This table holds calculated work function and surface energy for 8 films with (110) faces. The method was PBEsol, and the program Quantum ESPRESSO.

| crystal | crystal structure | film | work function (eV) | surface energy (J/m²) |
|---|---|---|---|---|
| TiTaRu2(110) | Heusler | 4.4 Å | 4.4 | 2.44 |
| TaNiSi(110) | half-Heusler | 7.9 Å | 4.9 | 2.08 |
| TiAlCoRh(110) | P4mm | 8.5 Å | 4.5 | 1.88 |
| HfCo(110) | CsCl type | 6.6 Å | 4.1 | 1.87 |
| MgZrInRu(110) | P4mm | 9.3 Å | 4.2 | 1.50 |
| TiVN2(110) | P4/mmm | 4.1 Å | 3.2 | 1.33 |
| SiSn3(110) | I-42d | 8.4 Å | 4.3 | 0.57 |
| Cd(110) | I4/mmm | 13.6 Å | 4.0 | 0.36 |

As a tendency, the crystals whose work function is larger also show a higher surface energy. Against the tendency, SiSn3(110) shows a larger work function than HfCo(110) (4.3 eV against 4.1 eV) together with a lower surface energy (0.57 J/m² against 1.87 J/m²). The work function ranges from 3.2 eV for TiVN2(110) to 4.9 eV for TaNiSi(110).